The calculations used PBEsol as implemented in Quantum ESPRESSO 7.5. They were carried out for 12 crystals that contain sulfur. The table gives the resulting densities of states near the Fermi level. Mean atomic masses come from the formulas alone. No calculation was needed for them.

| crystal | structure | DOS within 0.2 eV of the Fermi level (states/eV per atom) | mean atomic mass (u) |
|---|---|---|---|
| Au8S | F-43m | 0.139 | 178.6 |
| Li2MoGeS6 | R-3 | 0.265 | 37.5 |
| V5S4 | I4/m | 0.601 | 42.6 |
| NaTiS2 | R-3m | 0.596 | 33.7 |
| NbInS4 | R-3m | 0.472 | 56.0 |
| Na4AuBiS4 | C2/m | 0.411 | 62.6 |
| TiMoS3 | P2_1/m | 0.339 | 48.0 |
| Bi2P2S3 | R-3m | 0.282 | 82.3 |
| In2TeS | R-3m | 0.478 | 97.3 |
| TiRuS4 | Cmmm | 0.616 | 46.2 |
| TiWPS | P-6m2 | 0.732 | 73.7 |
| RhS2 | Pnnm | 0.712 | 55.7 |

TiWPS has the highest density of states near the Fermi level of the table, 0.732 states/eV per atom. Au8S has the lowest, 0.139 states/eV per atom. In this table, the density of states near the Fermi level does not follow the mean atomic mass in any clear way. The mean atomic mass is almost equal for NbInS4 and RhS2, at 56.0 u and 55.7 u. The density of states near the Fermi level is not. It is 0.472 states/eV per atom for NbInS4 and 0.712 states/eV per atom for RhS2.